**A table of ionisation energy, minimum direct gap and mean nearest-neighbour distance for films that contain gallium**

I calculated the ionisation energy, minimum direct gap and mean nearest-neighbour distance of 16 films that contain gallium with PBE, using VASP, and the values are collected below.

```
crystal	crystal structure	film	ionisation energy (eV)	minimum direct gap (eV)	mean nearest-neighbour distance (Å)
AlGaIn2Sb4(010)	Cm	6.8 Å	4.7	0.521	2.740
Ga2In3Sb4As(11-20)	R3m	9.0 Å	4.6	0.745	2.694
GaInBiAs(11-20)	R3m	8.9 Å	4.4	0.488	2.602
Ga2SbAs(11-20)	R3m	6.4 Å	4.8	0.489	2.535
AlGaBiAs(11-20)	R3m	4.3 Å	4.9	1.507	2.519
Ga2InSbAs2(11-20)	P3m1	4.3 Å	5.0	1.538	2.519
Ga3SbAsP(100)	Imm2	8.2 Å	4.6	0.627	2.460
Ga4As3P(010)	Cm	10.1 Å	5.0	0.964	2.421
Ga3SbP2(110)	–	12 Å, Sb at the surface	4.1	0.646	2.396
GaP(110)	zinc blende	17.5 Å	5.3	1.653	2.369
Ga2AsP(110)	Pmc2_1	6.9 Å	5.1	1.395	2.362
GaBSb2(11-20)	R3m	4.0 Å	5.0	1.045	2.328
GaInAsN(11-20)	P3m1	7.4 Å	4.7	0.545	2.171
AlGaAsN(11-20)	R3m	5.4 Å	5.0	0.645	2.020
Ga2O3(10-11)	R-3c	4.2 Å	7.0	2.264	1.820
Ga3B2N5(110)	–	8 Å, B at the surface	6.0	1.379	1.721
```

As a tendency, I see a larger minimum direct gap in the crystals whose ionisation energy is higher. Compared with Ga3SbP2(110), Ga2SbAs(11-20) has a higher ionisation energy (4.8 eV against 4.1 eV) and still a minimum direct gap that is smaller (0.489 eV against 0.646 eV). I find a further exception in Ga2InSbAs2(11-20) and Ga3B2N5(110). For Ga2InSbAs2(11-20) I get an ionisation energy of 5.0 eV and a minimum direct gap of 1.538 eV, whereas Ga3B2N5(110), with the higher ionisation energy of 6.0 eV, has a minimum direct gap of 1.379 eV, which is smaller. The ionisation energy hardly separates Ga2AsP(110) (5.1 eV) from AlGaAsN(11-20) (5.0 eV), but the minimum direct gap does, at 1.395 eV and 0.645 eV.